**Computed values of electron affinity, band gap and ionisation energy for films that contain bismuth**

Listed below are 8 films that contain bismuth with their electron affinity, band gap and ionisation energy, as computed with r2SCAN in VASP. Before these calculations, the structures had been relaxed with PBE.

```
crystal           crystal structure    film  electron affinity (eV)  band gap (eV)  ionisation energy (eV)
Bi2SeO2(101)                 I4/mmm   7.5 Å                   2.896          2.058                    4.95
InBi(110)               zinc blende   4.8 Å                   3.660          0.926                    4.59
Al4Bi2SbP(11-20)               P3m1   8.7 Å                   3.711          1.197                    4.91
BiSbSe3(100)                   Pnma  17.4 Å                   4.350          1.184                    5.53
BiSb(010)                    P2_1/m  11.2 Å                   4.375          0.238                    4.61
BiSI(010)                      Pnma   4.2 Å                   4.402          2.213                    6.61
Li2NbBiO6(11-20)                R-3  10.5 Å                   6.387          1.062                    7.45
LiBiO3(11-20)                  R-3c   5.5 Å                   6.639          0.715                    7.35
```

- Where the electron affinity is larger, the ionisation energy is mostly higher too.
- Contrary to this tendency, the ionisation energy of BiSb(010) (4.61 eV) is lower than that of Bi2SeO2(101) (4.95 eV), even though the electron affinity of BiSb(010) (4.375 eV) is larger than that of Bi2SeO2(101) (2.896 eV).
- Of the crystals listed, Li2NbBiO6(11-20) has the highest ionisation energy (7.45 eV) and InBi(110) the lowest (4.59 eV).